A table of mean nearest-neighbour distance and surface energy for films that contain gallium

This table gathers mean nearest-neighbour distance and surface energy for 14 films that contain gallium. All of them came from PET-OMat-S calculations run in UPET 0.3.1.

```
crystal          crystal structure    film  mean nearest-neighbour distance (Å)  surface energy (J/m²)
GaBP2(11-20)                   R3m   5.3 Å                                2.044                  0.727
GaCuSeS(11-20)                P3m1   7.9 Å                                2.326                  0.147
GaCuSe2(110)                 I-42d  12.0 Å                                2.404                  0.318
GaB2N3(100)                   Imm2   6.8 Å                                1.589                  1.477
Ga4InSb5(11-20)                R3m   4.4 Å                                2.665                  0.345
GaBSb2(11-20)                 P3m1   6.0 Å                                2.254                  0.279
MgGaN(100)                  P4/nmm   6.3 Å                                1.925                  1.083
GaFe2N3(010)                  Imm2  18.9 Å                                1.830                  1.527
MnCr3AlGa(110)                P4mm   4.1 Å                                2.341                  1.916
BaZn2Ga2(100)               P4/nmm   6.8 Å                                2.787                  0.624
GaAs(11-20)               wurtzite  10.0 Å                                2.470                  0.480
Mn2AlGa(110)                  Pmmm   6.5 Å                                2.608                  1.406
GaP(10-10)                wurtzite  10.0 Å                                2.341                  0.644
ZrGa2(010)                    Cmmm   6.5 Å                                2.849                  1.184
```

In this table, the mean nearest-neighbour distance and the surface energy showed no clear relation to each other. The mean nearest-neighbour distance hardly separated GaCuSeS(11-20) from MnCr3AlGa(110) (2.326 Å against 2.341 Å). The surface energy did, at 0.147 J/m² against 1.916 J/m². At one end of the range was ZrGa2(010), with a mean nearest-neighbour distance of 2.849 Å. At the other was GaB2N3(100), with 1.589 Å.